## Calculated electron affinity, band gap and ionisation energy, films that contain oxygen

Below: electron affinity, band gap and ionisation energy for 11 films that contain oxygen, as calculated with RPBE in SIESTA 5.4.2. The calculations started from structures already relaxed with PBE.

```
crystal         crystal structure    film  electron affinity (eV)  band gap (eV)  ionisation energy (eV)
ScTaO4(001)                  P2/c   5.1 Å                    3.56          2.979                    6.54
NbVO5(010)                     Cm   5.6 Å                    4.85          2.093                    6.94
SnSiO4(100)                Pmn2_1   6.0 Å                    6.00          1.233                    7.24
LaGaO3(11-20)                R-3c   5.6 Å                    2.50          2.991                    5.49
LiGeBO4(100)                  I-4  11.4 Å                    3.51          3.467                    6.98
Si2N2O(110)                Cmc2_1   4.7 Å                    3.29          3.388                    6.68
Sc2TiSiO7(010)                 Cm  13.2 Å                    2.26          3.705                    5.97
MgTi2O5(001)                 Cmcm   5.1 Å                    2.89          2.704                    5.59
Ge2N2O(010)                Cmc2_1   5.8 Å                    4.69          1.505                    6.19
Ga2O3(11-20)                  R-3   5.1 Å                    4.77          2.185                    6.96
Ag2CO3(001)                P2_1/m   5.0 Å                    3.97          1.579                    5.55
```

The band gap was largest for Sc2TiSiO7(010) (3.705 eV) and smallest for SnSiO4(100) (1.233 eV). The table showed a tendency for the band gap to be smaller in crystals whose electron affinity was larger. One case ran the other way: NbVO5(010), with the larger electron affinity (4.85 eV against 4.69 eV for Ge2N2O(010)), had a band gap of 2.093 eV, larger than the 1.505 eV of Ge2N2O(010).